Computed bulk modulus, Poisson's ratio and mean nearest-neighbour distance across a set of crystals of space group I-4m2 that contain tellurium

This table reports the bulk modulus, Poisson's ratio and mean nearest-neighbour distance of 14 crystals of space group I-4m2 that contain tellurium, calculated with PBEsol using VASP.

| crystal | bulk modulus (GPa) | Poisson's ratio | mean nearest-neighbour distance (Å) |
|---|---|---|---|
| KLiZnTe2 | 23.5 | 0.29 | 2.90 |
| Mg2Cd3Te5 | 39.3 | 0.35 | 2.80 |
| Mg3Te2Se | 39.9 | 0.36 | 2.69 |
| MnTe | 41.4 | 0.40 | 2.66 |
| CdHg2Te3 | 41.7 | 0.35 | 2.82 |
| ZnHg2Te3 | 44.5 | 0.34 | 2.73 |
| Cd2HgTe2Se | 44.8 | 0.36 | 2.74 |
| MgZn2Te3 | 45.1 | 0.32 | 2.66 |
| Zn3Hg2Te5 | 46.6 | 0.32 | 2.69 |
| Zn2HgTe3 | 47.4 | 0.32 | 2.67 |
| Cd5TeSe4 | 50.0 | 0.36 | 2.66 |
| BeCd2Te2Se | 50.5 | 0.33 | 2.56 |
| Cd5TeSe2S2 | 52.7 | 0.37 | 2.61 |
| Be2Cd3TeS4 | 66.9 | 0.37 | 2.34 |

Moving to entries with a higher bulk modulus, one usually finds that the mean nearest-neighbour distance is smaller. An exception is Zn3Hg2Te5: its bulk modulus (46.6 GPa) is higher than that of MnTe (41.4 GPa), yet its mean nearest-neighbour distance, 2.69 Å, is larger than that of MnTe (2.66 Å). A mean bulk modulus of 49.4 GPa is found for the 7 entries that contain cadmium, while the remaining entries give 41.2 GPa.